### Results: longitudinal speed of sound, transverse speed of sound and lattice parameter a for crystals of space group Pm-3m that contain nitrogen

I ran PET-OMat-S calculations in UPET 0.3.1 for 16 crystals of space group Pm-3m that contain nitrogen and collected their longitudinal speed of sound, transverse speed of sound and lattice parameter a in the table below.

| crystal | longitudinal speed of sound (km/s) | transverse speed of sound (km/s) | a (Å) |
|---|---|---|---|
| Ni4N | 6.0 | 2.8 | 3.722 |
| TlCo3N | 5.0 | 2.6 | 3.890 |
| Co3PbN | 4.6 | 2.5 | 3.935 |
| MnIr3N | 4.5 | 2.2 | 4.086 |
| ZnMo3N | 6.5 | 3.5 | 4.095 |
| Ti3CdN | 6.3 | 3.4 | 4.188 |
| Ti3TlN | 4.8 | 2.1 | 4.214 |
| Hf3VN4 | 6.1 | 3.5 | 4.471 |
| Hf3SiN4 | 5.6 | 2.9 | 4.518 |
| Zr3WN4 | 6.7 | 3.4 | 4.529 |
| ZrHf3N4 | 6.0 | 3.3 | 4.549 |
| Zr3HfN4 | 6.9 | 3.9 | 4.580 |
| YSc3N | 5.1 | 2.4 | 4.652 |
| GaCd3N | 3.3 | 1.2 | 4.657 |
| Y4PN3 | 6.7 | 4.1 | 5.140 |
| Y4P3N | 6.1 | 3.6 | 5.518 |

The transverse speed of sound ranges from 1.2 km/s for GaCd3N to 4.1 km/s for Y4PN3. As a rule in this table, a higher transverse speed of sound goes together with a higher longitudinal speed of sound. Y4P3N and Zr3WN4 go against this. Y4P3N has the higher transverse speed of sound of the two, 3.6 km/s compared with 3.4 km/s, but its longitudinal speed of sound, 6.1 km/s, is lower than the 6.7 km/s of Zr3WN4.